**Computed minimum direct gaps across crystals of two elements**

For 11 crystals of two elements, minimum direct gaps were computed with GPAW 26.7.0 at the LDA level and are collected below. All structures had previously been relaxed at the PBE level. Mean atomic mass is derived from composition, not from the calculations.

```json
[
  {"crystal": "BN", "structure": "wurtzite", "minimum direct gap (eV)": 8.1, "mean atomic mass (u)": 12},
  {"crystal": "MgF2", "structure": "rutile", "minimum direct gap (eV)": 6.4, "mean atomic mass (u)": 21},
  {"crystal": "SiO2", "structure": "Cm", "minimum direct gap (eV)": 5.4, "mean atomic mass (u)": 20},
  {"crystal": "ZrO2", "structure": "Pca2_1", "minimum direct gap (eV)": 3.9, "mean atomic mass (u)": 41},
  {"crystal": "GeO2", "structure": "P4_32_12", "minimum direct gap (eV)": 3.1, "mean atomic mass (u)": 35},
  {"crystal": "SnO2", "structure": "C2", "minimum direct gap (eV)": 2.1, "mean atomic mass (u)": 50},
  {"crystal": "LiP5", "structure": "Pna2_1", "minimum direct gap (eV)": 1.2, "mean atomic mass (u)": 27},
  {"crystal": "PdP2", "structure": "C2/c", "minimum direct gap (eV)": 0.6, "mean atomic mass (u)": 56},
  {"crystal": "ZnP2", "structure": "P2_1/c", "minimum direct gap (eV)": 0.6, "mean atomic mass (u)": 42},
  {"crystal": "NiP2", "structure": "C2/c", "minimum direct gap (eV)": 0.4, "mean atomic mass (u)": 40},
  {"crystal": "Si5Ge3", "structure": "Pm", "minimum direct gap (eV)": 0.4, "mean atomic mass (u)": 45}
]
```

The 4 crystals that contain phosphorus have a mean minimum direct gap of 0.7 eV, the others 4.2 eV. A larger minimum direct gap mostly goes with a lower mean atomic mass, though not in every case.

Compared with NiP2, SnO2 has a larger minimum direct gap (2.1 eV versus 0.4 eV) and yet a higher mean atomic mass (50 u versus 40 u). ZrO2 and LiP5 also deviate from this trend. Although ZrO2 has the larger minimum direct gap (3.9 eV against 1.2 eV for LiP5), its mean atomic mass is higher, at 41 u compared with 27 u.